Using PBEsol in GPAW, we obtained the minimum direct gap and formation energy of 11 crystals of space group C2/m that contain chlorine. The table shows them. The mean atomic mass comes from the chemical formula, not from the calculations.

<table>
<tr><th>crystal</th><th>mean atomic mass (u)</th><th>minimum direct gap (eV)</th><th>formation energy (eV/atom)</th></tr>
<tr><td>Bi4PClO4</td><td>96.6</td><td>0.25</td><td>-0.967</td></tr>
<tr><td>Ba4P2ClF</td><td>83.2</td><td>0.99</td><td>-1.823</td></tr>
<tr><td>Rb6Br5Cl</td><td>79.0</td><td>4.14</td><td>-1.859</td></tr>
<tr><td>Ba4Cu2P3Cl3</td><td>73.0</td><td>0.30</td><td>-1.241</td></tr>
<tr><td>Cu2Ag3Cl5</td><td>62.8</td><td>0.68</td><td>-0.404</td></tr>
<tr><td>Na2Ag3Cl5</td><td>54.7</td><td>1.69</td><td>-0.990</td></tr>
<tr><td>Rb2K3Cl5</td><td>46.5</td><td>5.13</td><td>-1.951</td></tr>
<tr><td>RbK5Cl6</td><td>41.1</td><td>5.09</td><td>-2.001</td></tr>
<tr><td>Sr2CN2Cl2</td><td>40.9</td><td>4.67</td><td>-1.642</td></tr>
<tr><td>Na5Br2Cl3</td><td>38.1</td><td>4.50</td><td>-1.783</td></tr>
<tr><td>Li4BrCl3</td><td>26.8</td><td>5.47</td><td>-1.828</td></tr>
</table>

The largest minimum direct gap in the table belongs to Li4BrCl3 (5.47 eV). The smallest minimum direct gap belongs to Bi4PClO4 (0.25 eV). Mean atomic mass and minimum direct gap mostly run in opposite directions. A higher mean atomic mass usually comes with a smaller minimum direct gap. An exception is Rb2K3Cl5. Its mean atomic mass of 46.5 u is higher than the 38.1 u of Na5Br2Cl3. Its minimum direct gap of 5.13 eV is larger than the 4.50 eV of Na5Br2Cl3. Another exception involves Ba4P2ClF and Ba4Cu2P3Cl3. Ba4P2ClF has the higher mean atomic mass, with 83.2 u compared with 73.0 u for Ba4Cu2P3Cl3. Even so, its minimum direct gap of 0.99 eV is larger than the 0.30 eV of Ba4Cu2P3Cl3. For the 3 crystals that contain phosphorus, the minimum direct gap averages 0.51 eV. The remaining crystals average 3.92 eV.